### Computed elastic constant C12, volume per atom and heat capacity at 300 K of selected crystals that contain silicon

This table gives calculated values of the elastic constant C12, volume per atom and heat capacity at 300 K for 14 crystals that contain silicon. All calculations were carried out with PBEsol in VASP.

\begin{tabular}{lrrrr}
\hline
crystal & structure & C12 (GPa) & volume per atom (Å³) & isobaric heat capacity at 300 K (J/(K·mol of atoms)) \\
\hline
SiS2 & P4\_12\_12 & 6.59 & 21.44 & 20.80 \\
SiPb2 & fluorite & 38.58 & 28.43 & 25.14 \\
SiSn & zinc blende & 43.40 & 26.97 & 22.46 \\
Si3Sn & R3m & 44.74 & 23.32 & 21.40 \\
Si7Ge & R3m & 51.14 & 20.36 & 20.42 \\
SrSi2 & P4\_332 & 51.60 & 22.81 & 22.83 \\
CaAlSiH & P3m1 & 52.31 & 16.78 & 18.54 \\
Si7Sn & P3m1 & 63.06 & 21.56 & 20.79 \\
Si5C & I-4m2 & 63.44 & 16.36 & 19.00 \\
TiSi3C4 & P3m1 & 111.52 & 10.97 & 14.91 \\
ZrCo2Si2 & I4/mmm & 132.50 & 13.15 & 21.74 \\
FeSi & P2\_13 & 151.82 & 10.70 & 20.74 \\
FeSi & CsCl type & 157.76 & 10.21 & 21.44 \\
MnSi & CsCl type & 183.44 & 10.60 & 22.72 \\
\hline
\end{tabular}

At the top of the range for elastic constant C12 is MnSi, with 183.44 GPa. At the bottom is SiS2, with 6.59 GPa. On the whole, the volume per atom is smaller where the elastic constant C12 is higher. Si3Sn and SiS2 go against this tendency. The elastic constant C12 is higher for Si3Sn (44.74 GPa) than for SiS2 (6.59 GPa), whereas the volume per atom of Si3Sn, 23.32 Å³, is larger than that of SiS2, 21.44 Å³.